Mean nearest-neighbour distance, density of states near the Fermi level and formation energy of crystals of space group P3m1

Mean nearest-neighbour distance, density of states near the Fermi level and formation energy, calculated with LDA in Quantum ESPRESSO, for 9 crystals of space group P3m1. Values are below.

```
crystal     mean nearest-neighbour distance (Å)  DOS within 0.2 eV of the Fermi level (states/eV per atom)  formation energy (eV/atom)
GaIn2Sb2As                                2.651                                                       0.09                      −0.069
InAgAu3                                   2.696                                                       0.32                      −0.047
CoNiRuSi6                                 2.298                                                       0.34                      −0.478
HfMoCN                                    2.184                                                       0.34                      −0.852
HfTiNbN3                                  2.150                                                       0.37                      −1.928
Ni2PdPtSi2                                2.294                                                       0.39                      −0.532
MoSiC2                                    1.900                                                       0.41                       0.178
HfTiNbO6                                  2.074                                                       0.48                      −3.301
CdNiO2                                    1.953                                                       0.61                      −0.821
```

Crystals with a larger mean nearest-neighbour distance mostly have a lower density of states near the Fermi level. Not without exceptions. InAgAu3 is an exception with respect to GaIn2Sb2As. Its mean nearest-neighbour distance is larger (2.696 Å against 2.651 Å), but its density of states near the Fermi level is higher (0.32 states/eV per atom against 0.09 states/eV per atom). InAgAu3 has the largest mean nearest-neighbour distance in the table, 2.696 Å. MoSiC2 has the smallest, 1.900 Å.